The table below lists the lattice parameter a, density of states near the Fermi level and maximum atomic spin moment of 11 crystals of space group P3m1 that contain sulfur, all calculated with PBE+D3(BJ) in VASP.

```
crystal	a (Å)	DOS within 0.2 eV of the Fermi level (states/eV per atom)	max. spin moment of an atom (μB)
TaReSe3S	3.36	0.727	0.2
VReTeS3	3.29	0.721	0.6
TiReSe3S	3.36	0.633	0.3
TiVTe2S2	3.41	0.566	0.5
V2TeSe2S	3.30	0.529	0.9
VWTeS3	3.24	0.422	0.6
TiVSeS3	3.26	0.388	0.8
ReMo2S6	3.16	0.385	0.4
HfNbVS6	3.39	0.385	1.1
ZrVSe2S2	3.50	0.351	1.2
VWSe3S	3.25	0.229	0.8
```

Where the density of states near the Fermi level is higher, the maximum atomic spin moment tends to be smaller. The trend does not hold for V2TeSe2S and ReMo2S6. The density of states near the Fermi level of V2TeSe2S (0.529 states/eV per atom) exceeds that of ReMo2S6 (0.385 states/eV per atom), while the maximum atomic spin moment of V2TeSe2S (0.9 μB) is larger than the 0.4 μB of ReMo2S6.

Another exception involves HfNbVS6 and VWSe3S. The density of states near the Fermi level of HfNbVS6 is higher, at 0.385 states/eV per atom compared with 0.229 states/eV per atom, but its maximum atomic spin moment is larger: 1.1 μB versus 0.8 μB. The mean density of states near the Fermi level reaches 0.617 states/eV per atom in the 4 crystals that contain rhenium and 0.410 states/eV per atom in the remaining crystals. TaReSe3S has the highest density of states near the Fermi level in the table, 0.727 states/eV per atom, while VWSe3S has the lowest, 0.229 states/eV per atom.